For 10 crystals of the Cu3Au type I have put together the volume per atom, bulk modulus and Fermi velocity below. None of these numbers are measured. They come from PBEsol calculations run in VASP 6.6.1.

\begin{tabular}{lrrr}
\hline
crystal & volume per atom (Å³) & bulk modulus (GPa) & mean Fermi velocity (×10⁵ m/s) \\
\hline
MgZr3 & 21.599 & 85.31 & 2.618 \\
Mg3Sc & 22.471 & 45.26 & 4.306 \\
ThPt3 & 18.266 & 201.80 & 2.033 \\
NbFe3 & 11.886 & 233.86 & 3.472 \\
Ni3Sb & 12.469 & 191.50 & 2.666 \\
Cd3Ni & 17.166 & 98.91 & 8.438 \\
Mg3Pd & 17.971 & 67.12 & 9.935 \\
ZrIr3 & 15.236 & 300.47 & 5.222 \\
VMn3 & 11.007 & 273.89 & 3.608 \\
VRu3 & 13.266 & 307.81 & 4.460 \\
\hline
\end{tabular}

The bulk modulus ranges from 45.26 GPa for Mg3Sc up to 307.81 GPa for VRu3. On the whole, the volume per atom goes down as the bulk modulus goes up: where the bulk modulus is higher, the volume per atom is mostly smaller. An example that does not fit is ThPt3, whose bulk modulus of 201.80 GPa is higher than the 98.91 GPa of Cd3Ni, while its volume per atom, at 18.266 Å³, is larger than the 17.166 Å³ of Cd3Ni. The 3 crystals that contain magnesium have a mean bulk modulus of 65.90 GPa, the others one of 229.75 GPa.